Below are the calculated density, volume per atom and formation energy of 9 crystals that contain selenium. The calculations used r2SCAN as implemented in VASP. The mean atomic mass in the table comes from the formula of each crystal rather than from the calculations. These results do not tell us whether all of the crystals can be made. Some of them exist only on paper.

```
crystal              density (g/cm³)  volume per atom (Å³)  formation energy (eV/atom)  mean atomic mass (u)
MnSeO4 (Cmcm)                   4.17                 13.14                      -1.224                    33
Zn3Se2S (Cmc2_1)                4.94                 21.63                      -0.885                    64
Mg2ZnTeSe2 (P-3m1)              5.09                 21.73                      -0.937                    67
LiGaSe2 (I-42d)                 4.17                 23.34                      -1.067                    59
ZrTi3Se8 (C222)                 4.98                 24.06                      -1.176                    72
Ag2HgSnSe2S2 (Amm2)             5.97                 26.33                      -0.292                    95
PbSe2 (I4/mcm)                  7.41                 27.28                      -0.411                   122
ZnHg3Se4 (Cm)                   7.34                 27.80                      -0.369                   123
SnPb3Se2S2 (Pmm2)               7.16                 27.90                      -0.590                   120
```

In most pairs of crystals, the one with the higher mean atomic mass also has the larger volume per atom. The comparison of Zn3Se2S with LiGaSe2 runs against the tendency: the mean atomic mass of Zn3Se2S is higher (64 u against 59 u), whereas its volume per atom is smaller (21.63 Å³ against 23.34 Å³). Among these crystals, SnPb3Se2S2 has the largest volume per atom, 27.90 Å³, and MnSeO4 has the smallest, 13.14 Å³.